Computed distance to the site's neighbours, change in volume per atom and maximum gap near the Fermi level, tellurium-doped crystals

Scope: 11 tellurium-doped crystals. Quantities: distance to the site's neighbours, change in volume per atom and maximum gap near the Fermi level. Method: LDA, run in CP2K 2026.2.

```
crystal	crystal structure	defect	mean distance to neighbours (Å)	change in volume (%)	max. gap near the Fermi level (eV)
MoS2	P6_3/mmc	Te-doped, cell of 24 atoms	2.6861	3.531	0.619
MoSeS	C2/m	Te-doped, cell of 24 atoms	2.6850	3.088	0.683
Cd6SeS5	Cm	Te-doped, cell of 24 atoms	2.7349	2.687	0.686
ZnS	P6_3mc	Te-doped, cell of 32 atoms	2.5114	2.596	1.594
CdZnS2	P3m1	Te-doped, cell of 36 atoms	2.6204	2.117	1.186
MoSe2	P6_3/mmc	Te-doped, cell of 24 atoms	2.6905	1.889	0.726
ZnCdSeS	R3m	Te-doped, cell of 28 atoms	2.6306	1.614	0.953
AlAs	wurtzite	Te-doped, cell of 36 atoms	2.6679	1.479	1.579
SnS2	Fd-3m	Te-doped, cell of 48 atoms	2.8329	1.416	0.628
Al2AsP	Pm	Te-doped, cell of 48 atoms	2.6410	0.639	1.212
BiSeI	Pnma	Te-doped, cell of 24 atoms	3.1040	-0.684	0.824
```

The maximum gap near the Fermi level ranges from 0.619 eV for Te-doped MoS2 to 1.594 eV for Te-doped ZnS. Most crystals with a larger distance to the site's neighbours show a smaller maximum gap near the Fermi level. The tendency does not hold for Te-doped BiSeI and Te-doped MoS2. Although Te-doped BiSeI has the larger distance to the site's neighbours, 3.1040 Å against 2.6861 Å, its maximum gap near the Fermi level of 0.824 eV is larger than the 0.619 eV of Te-doped MoS2. The distance to the site's neighbours of Te-doped MoS2, 2.6861 Å, is close to that of Te-doped AlAs, 2.6679 Å. Their maximum gaps near the Fermi level differ clearly: 0.619 eV against 1.579 eV. For the 3 crystals that contain molybdenum, the mean maximum gap near the Fermi level is 0.676 eV, compared with 1.083 eV for the others.